### Computed outward shift of the neighbours, maximum shift of a host atom and maximum atomic spin moment of some point defects in crystals that contain oxygen

Here we compare 15 point defects in crystals that contain oxygen by their outward shift of the neighbours, maximum shift of a host atom and maximum atomic spin moment. The values are not measured but calculated, with r2SCAN+rVV10 in the unnamed plane-wave code.

<table>
<tr><th>crystal</th><th>crystal structure</th><th>defect</th><th>mean outward shift of neighbours (Å)</th><th>max. shift of a host atom (Å)</th><th>max. spin moment of an atom (μB)</th></tr>
<tr><td>MgH2O2</td><td>P-3m1</td><td>Mg vacancy, cell of 44 atoms</td><td>0.26</td><td>0.264</td><td>0.09</td></tr>
<tr><td>Na2O</td><td>antifluorite</td><td>Na vacancy, cell of 47 atoms</td><td>0.17</td><td>0.210</td><td>0.15</td></tr>
<tr><td>Zn2SiO4</td><td>I-42d</td><td>Zn vacancy, cell of 27 atoms</td><td>0.09</td><td>0.110</td><td>0.20</td></tr>
<tr><td>MgZn3Cd2O6</td><td>Cm</td><td>Cd vacancy (site 2 of 2), cell of 35 atoms</td><td>0.03</td><td>0.228</td><td>0.33</td></tr>
<tr><td>CrO3</td><td>Ama2</td><td>Cr vacancy, cell of 31 atoms</td><td>-0.29</td><td>1.019</td><td>0.55</td></tr>
<tr><td>NiO2</td><td>P-3m1</td><td>Ni vacancy, cell of 26 atoms</td><td>0.08</td><td>0.084</td><td>0.56</td></tr>
<tr><td>ScInO3</td><td>R32</td><td>In vacancy, cell of 39 atoms</td><td>0.19</td><td>0.253</td><td>0.64</td></tr>
<tr><td>Ba3Nb2ZnO9</td><td>P-3m1</td><td>Nb vacancy, cell of 29 atoms</td><td>0.22</td><td>0.310</td><td>0.87</td></tr>
<tr><td>CaNi3O4</td><td>Pm-3n</td><td>Ni vacancy, cell of 31 atoms</td><td>0.14</td><td>0.141</td><td>1.11</td></tr>
<tr><td>Li2VAlO4</td><td>Pmmn</td><td>Li-on-V antisite, cell of 32 atoms</td><td>0.10</td><td>0.226</td><td>1.11</td></tr>
<tr><td>WO3</td><td>P4/nmm</td><td>W vacancy, cell of 31 atoms</td><td>-0.12</td><td>0.830</td><td>2.03</td></tr>
<tr><td>Mg2VO3</td><td>Immm</td><td>V vacancy, cell of 47 atoms</td><td>0.11</td><td>0.164</td><td>2.29</td></tr>
<tr><td>CoMoTeO6</td><td>–</td><td>O vacancy (1-fold site), sheet, cell of 35 atoms</td><td>-0.02</td><td>3.189</td><td>2.63</td></tr>
<tr><td>CrFeO3</td><td>R-3</td><td>Cr vacancy, cell of 39 atoms</td><td>0.16</td><td>0.208</td><td>3.81</td></tr>
<tr><td>La2AlFeO6</td><td>R-3</td><td>Al vacancy, cell of 39 atoms</td><td>0.18</td><td>0.239</td><td>3.94</td></tr>
</table>

No crystal in the table exceeds the Mg vacancy in MgH2O2 in outward shift of the neighbours, which reaches 0.26 Å there, and none falls below the Cr vacancy in CrO3, at -0.29 Å. In this table, outward shift of the neighbours and maximum shift of a host atom show no clear relation to each other.